Calculated change in volume per atom, maximum atomic spin moment and distance to the site's neighbours of fluorine-doped crystals

Calculated values (PBEsol, the unnamed code) of the change in volume per atom, maximum atomic spin moment and distance to the site's neighbours are tabulated for 10 fluorine-doped crystals.

```
crystal,crystal structure,defect,change in volume (%),max. spin moment of an atom (μB),mean distance to neighbours (Å)
MoO2,fluorite,"F-doped, cell of 48 atoms",0.285,1.349,2.21
Ba2LaRuO6,R-3,"F-doped, cell of 30 atoms",0.573,1.537,2.15
TiNiO3,R-3,"F-doped, cell of 40 atoms",0.812,1.478,2.14
TiSiO4,P2,"F-doped, cell of 36 atoms",0.983,0.296,1.93
NiMoO4,P2/c,"F-doped, cell of 24 atoms",1.032,1.413,2.07
Al2CuO4,spinel,"F-doped, cell of 28 atoms",1.215,0.555,2.12
V2Mn2O7,C2/m,"F-doped, cell of 33 atoms",1.458,3.722,1.92
MgCr2O4,I4_1/amd,"F-doped, cell of 28 atoms",1.490,2.522,2.14
Mg2SiO4,P-3m1,"F-doped, cell of 42 atoms",1.772,0.116,1.93
Ni2SiO4,spinel,"F-doped, cell of 28 atoms",1.903,1.586,1.61
```

Distance to the site's neighbours: maximum for F-doped MoO2 (2.21 Å), minimum for F-doped Ni2SiO4 (1.61 Å). The change in volume per atom and the distance to the site's neighbours tend to move in opposite directions. F-doped MgCr2O4 and F-doped TiSiO4 run against this. F-doped MgCr2O4 has the larger change in volume per atom (1.490 % against 0.983 %), but its distance to the site's neighbours, 2.14 Å, is larger than the 1.93 Å of F-doped TiSiO4. Averaged over the 3 crystals that contain silicon, the distance to the site's neighbours is 1.82 Å. Over the remaining crystals it is 2.11 Å.